Calculations with PBE in FLEUR gave the densities of states near the Fermi level of 11 crystals of two elements. The table shows the results. Before these calculations, the structures were relaxed with a different method, PBEsol. The column for mean atomic mass does not come from the calculations. It is taken from the formula.

| crystal | structure | DOS within 0.2 eV of the Fermi level (states/eV per atom) | mean atomic mass (u) |
|---|---|---|---|
| MnCo2 | CdI2 type | 1.6 | 57.60 |
| CoSi | Pmmn | 0.7 | 43.51 |
| Ta3Sn | Pm-3n | 1.2 | 165.39 |
| MnFe3 | P-6m2 | 1.2 | 55.62 |
| Al3Ag | P4/mmm | 0.3 | 47.20 |
| ScZn3 | P6_3/mmc | 0.5 | 60.27 |
| Ni2Si | P6_3/mmc | 0.6 | 48.49 |
| Ge2Sn | P3m1 | 0.1 | 87.99 |
| LiAu | NiAs type | 0.2 | 101.95 |
| CuRu | P3m1 | 1.1 | 82.31 |
| TaNi3 | Pmmn | 0.6 | 89.26 |

There is no clear trend between the density of states near the Fermi level and the mean atomic mass among these crystals.